For 19 point defects in crystals that contain phosphorus, the outward shift of the neighbours and maximum shift of a host atom given below were calculated with PET-OMat-S using UPET.

| crystal | crystal structure | defect | mean outward shift of neighbours (Å) | max. shift of a host atom (Å) |
|---|---|---|---|---|
| Al3GaP4 | P-43m | P-on-Ga antisite, cell of 32 atoms | 0.013 | 0.01 |
| GaAlP2 | R3m | Ga-on-Al antisite, cell of 28 atoms | -0.002 | 0.02 |
| Cd2Sn2AsP3 | C2 | As-on-Cd antisite, cell of 32 atoms | -0.032 | 0.05 |
| Ga2AsP | R3m | Ga-on-As antisite, cell of 28 atoms | -0.004 | 0.06 |
| TaWMoP3 | P3m1 | W vacancy, cell of 23 atoms | -0.053 | 0.06 |
| TaNb2P3 | P-6m2 | P-on-Nb antisite, cell of 24 atoms | 0.032 | 0.08 |
| Al2InAsP2 | P3m1 | As-on-P antisite (next to 3 Al and 1 In), cell of 24 atoms | 0.059 | 0.08 |
| Hf2Si2PI | P4mm | Si-on-P antisite, cell of 24 atoms | 0.090 | 0.09 |
| Al4In2P5N | Cm | P-on-Al antisite (site 3 of 4), cell of 24 atoms | -0.042 | 0.14 |
| Ba2GaSnP | P2_1/m | Ba vacancy (3-fold site), cell of 29 atoms | 0.091 | 0.14 |
| In5Sb2As2P | Cm | Sb-on-As antisite (site 2 of 2), cell of 30 atoms | 0.136 | 0.16 |
| ZnSiP2 | I-42d | Zn-on-P antisite, cell of 32 atoms | 0.139 | 0.19 |
| In3AsP2 | P3m1 | As vacancy, cell of 23 atoms | -0.152 | 0.21 |
| B3Sb2P | P3m1 | P-on-B antisite (next to 3 P and 1 Sb), +1% biaxial strain in the (0001) plane, cell of 54 atoms | 0.270 | 0.32 |
| In4PN3 | P-43m | N vacancy, cell of 31 atoms | 0.024 | 0.36 |
| AlB4P5 | Cm | P vacancy (site 4 of 5), cell of 29 atoms | 0.311 | 0.41 |
| GaBAsP | R3m | B-on-As antisite, −1.2% biaxial strain in the (0001) plane, cell of 28 atoms | -0.309 | 0.41 |
| In4SbAsP2 | R3m | Sb-on-In antisite (next to 1 P and 3 Sb), cell of 32 atoms | 0.116 | 0.50 |
| Ga2InAsP2 | Imm2 | P vacancy, cell of 29 atoms | -0.072 | 0.68 |

The maximum shift of a host atom of these crystals shows no clear dependence on their outward shift of the neighbours. Crystals that contain boron, 3 in number, average a maximum shift of a host atom of 0.38 Å, the others 0.18 Å.